## Band gap, formation energy and volume per atom in a set of crystals of space group R3m

For 14 crystals of space group R3m the calculated band gap, formation energy and volume per atom are given below. The calculations used LDA and were run in CP2K.

| crystal | band gap (eV) | formation energy (eV/atom) | volume per atom (Å³) |
|---|---|---|---|
| GaBiTeSe2 | 0.000 | -0.2715 | 25.9 |
| Ga2GeTe4 | 0.000 | -0.1765 | 25.8 |
| GaBSbN | 0.000 | -0.0783 | 14.7 |
| AgBiAsI | 0.000 | -0.1722 | 26.8 |
| Si7Ge2C5 | 0.000 | 0.0936 | 12.8 |
| Ga2In3As5 | 0.000 | -0.2283 | 25.5 |
| Hg4PbTe4Se | 0.000 | -0.1156 | 34.5 |
| AlGaAsN | 0.000 | -0.3882 | 16.1 |
| MgSnAs2 | 0.000 | -0.2168 | 26.9 |
| Ga7SbAs5P | 0.000 | -0.2924 | 22.6 |
| MgPbTeSe | 0.286 | -0.6881 | 26.4 |
| NaGaSeS | 0.312 | -0.8409 | 19.5 |
| AlGa3P4 | 1.434 | -0.4799 | 19.8 |
| Ge2SiN4 | 2.003 | -0.7049 | 9.1 |

On the whole, the formation energy falls as the band gap rises: where the band gap is larger, the formation energy is mostly lower. For AlGa3P4 and MgPbTeSe the order is different: AlGa3P4 has the larger band gap (1.434 eV versus 0.286 eV), while its formation energy (-0.4799 eV/atom) is higher than that of MgPbTeSe (-0.6881 eV/atom). The formation energy is highest for Si7Ge2C5, with 0.0936 eV/atom, and lowest for NaGaSeS, with -0.8409 eV/atom. With LDA, calculated band gaps tend to come out smaller than the measured values.